Below: Debye temperature, formation energy, volume per atom and elastic constant C33 for 8 crystals that contain thorium, as calculated with r2SCAN in VASP 6.6.1.

| crystal | structure | elastic Debye temperature (K) | formation energy (eV/atom) | volume per atom (Å³) | C33 (GPa) |
|---|---|---|---|---|---|
| ThBiTe | P4/nmm | 182.7 | -1.08 | 31.54 | 122.7 |
| ThSbTe | P4/nmm | 215.1 | -1.22 | 30.28 | 122.2 |
| ThAg2 | P6/mmm | 217.1 | -0.17 | 22.90 | 115.5 |
| ThBrN | P4/nmm | 220.2 | -2.33 | 22.33 | 14.9 |
| ThNCl | P4/nmm | 291.9 | -2.47 | 19.52 | 104.1 |
| ThOs2Ge2 | I4/mmm | 311.6 | -0.52 | 18.41 | 281.4 |
| ThGeO4 | I4_1/amd | 384.2 | -3.06 | 14.41 | 346.8 |
| ThSiO4 | I4_1/amd | 425.6 | -3.68 | 13.49 | 402.3 |

The sequence by Debye temperature was exactly opposite to the sequence by volume per atom in every place. ThSbTe and ThAg2 had nearly the same Debye temperature (215.1 K and 217.1 K) but clearly different values of volume per atom (30.28 Å³ and 22.90 Å³). Of the crystals in the table, ThSiO4 had the highest Debye temperature (425.6 K) and ThBiTe the lowest Debye temperature (182.7 K).